## Table of band gaps for crystals that contain oxygen

For 8 crystals that contain oxygen, the band gaps below were calculated with LDA in VASP 6.6.1. Before these calculations, each structure was relaxed with PBEsol. The column for mean atomic mass is derived from the formula alone.

| crystal | structure | band gap (eV) | mean atomic mass (u) |
|---|---|---|---|
| TiSi2GeN4O2 | P1 | 2.556 | 26.5 |
| Ti2GeSnO8 | Immm | 1.458 | 34.6 |
| TeO3 | R-3c | 1.292 | 43.9 |
| HfSn3O8 | Pmmm | 0.915 | 55.2 |
| Ba2In2O5 | I4/mmm | 0.000 | 64.9 |
| TiNb2WO8 | Cm | 0.000 | 45.5 |
| La3Al2FeO9 | P4/mmm | 0.000 | 44.7 |
| La2AlRuO6 | P4/mmm | 0.000 | 50.2 |

- TeO3 (43.9 u) and La3Al2FeO9 (44.7 u) nearly match in mean atomic mass. In band gap they differ clearly, 1.292 eV against 0.000 eV.
- The band gap tends to be smaller where the mean atomic mass is higher.
- One exception: HfSn3O8 has a higher mean atomic mass than La3Al2FeO9 (55.2 u against 44.7 u), while its band gap is larger (0.915 eV against 0.000 eV).
- Averaged over the 3 crystals that contain titanium, the band gap is 1.338 eV. The remaining crystals average 0.441 eV.

That a crystal appears here does not mean it can be made. Some exist only on paper, and these calculations do not decide the question.